revTPSS calculations in VASP 6.6.1 supply the minimum direct gaps for the 13 crystals that contain oxygen of this table. Before these calculations, the structures had been relaxed with r2SCAN. The mean atomic mass is derived from the formula alone.

<table>
<tr><th>crystal</th><th>structure</th><th>minimum direct gap (eV)</th><th>mean atomic mass (u)</th></tr>
<tr><td>TiRuO3</td><td>R3c</td><td>0.53</td><td>39.4</td></tr>
<tr><td>TaRhO4</td><td>I4_1md</td><td>1.08</td><td>58.0</td></tr>
<tr><td>SnO2</td><td>rutile</td><td>1.16</td><td>50.2</td></tr>
<tr><td>Cs6Br4O</td><td>R-3c</td><td>2.26</td><td>103.0</td></tr>
<tr><td>NaIO4</td><td>I4_1/a</td><td>2.35</td><td>35.6</td></tr>
<tr><td>HfSnO4</td><td>I4_1md</td><td>2.47</td><td>60.2</td></tr>
<tr><td>AlCuO2</td><td>P6_3/mmc</td><td>2.51</td><td>30.6</td></tr>
<tr><td>NaLaZr2O6</td><td>Fm-3m</td><td>2.90</td><td>44.0</td></tr>
<tr><td>Zr2HfTiO8</td><td>C222</td><td>3.12</td><td>44.7</td></tr>
<tr><td>LuSc2AlO6</td><td>P-6m2</td><td>3.73</td><td>38.8</td></tr>
<tr><td>ZrO2</td><td>P2_1/c</td><td>3.77</td><td>41.1</td></tr>
<tr><td>CaWO4</td><td>I4_1/a</td><td>4.15</td><td>48.0</td></tr>
<tr><td>ZrHfO4</td><td>Pc</td><td>4.37</td><td>55.6</td></tr>
</table>

The minimum direct gap does not follow the mean atomic mass in any clear way here. With almost equal mean atomic mass, 39.4 u for TiRuO3 and 38.8 u for LuSc2AlO6, the two differ clearly in minimum direct gap: 0.53 eV against 3.73 eV. The 4 crystals that contain zirconium have a mean minimum direct gap of 3.54 eV. The others average 2.25 eV. The largest minimum direct gap is found for ZrHfO4 and the smallest for TiRuO3, with 4.37 eV and 0.53 eV.